Calculated maximum zone-centre phonon frequency without LO shift and lattice parameter a for crystals of space group P3m1

The maximum zone-centre phonon frequency without LO shift and lattice parameter a of 12 crystals of space group P3m1 are given in the table. All of them were obtained from calculations with r2SCAN+rVV10 in the unnamed plane-wave code.

```
crystal      max. phonon at Γ, no LO shift (cm⁻¹)  a (Å)
GaIn2Sb2As                                 216.13   4.41
SnSbBr                                     172.47   4.29
CdPbS2                                     288.59   4.16
GaIn3Te2Se2                                251.40   4.10
YGaP2                                      353.90   4.10
SnAsBr                                     216.32   3.99
SnPBr                                      316.04   3.87
SnBiBr                                     142.81   3.71
V2TeSe2S                                   344.91   3.43
Mo4Te3Se3S2                                419.92   3.35
W4Te3Se3S2                                 402.51   3.35
YAlBN3                                    1067.37   3.14
```

The maximum zone-centre phonon frequency without LO shift and the lattice parameter a mostly move in opposite directions here, with a higher maximum zone-centre phonon frequency without LO shift usually meaning a smaller lattice parameter a. Compare CdPbS2 with SnBiBr: the maximum zone-centre phonon frequency without LO shift is 288.59 cm⁻¹ for CdPbS2 and 142.81 cm⁻¹ for SnBiBr, so CdPbS2 has the higher maximum zone-centre phonon frequency without LO shift. Even so, its lattice parameter a of 4.16 Å is larger than the 3.71 Å of SnBiBr. Look at SnPBr 316.04 cm⁻¹, SnAsBr 216.32 cm⁻¹, SnSbBr 172.47 cm⁻¹, SnBiBr 142.81 cm⁻¹, where just one element goes down the periodic table within its group. The maximum zone-centre phonon frequency without LO shift decreases throughout. Of the crystals in the table, YAlBN3 has the highest maximum zone-centre phonon frequency without LO shift (1067.37 cm⁻¹) and SnBiBr the lowest maximum zone-centre phonon frequency without LO shift (142.81 cm⁻¹).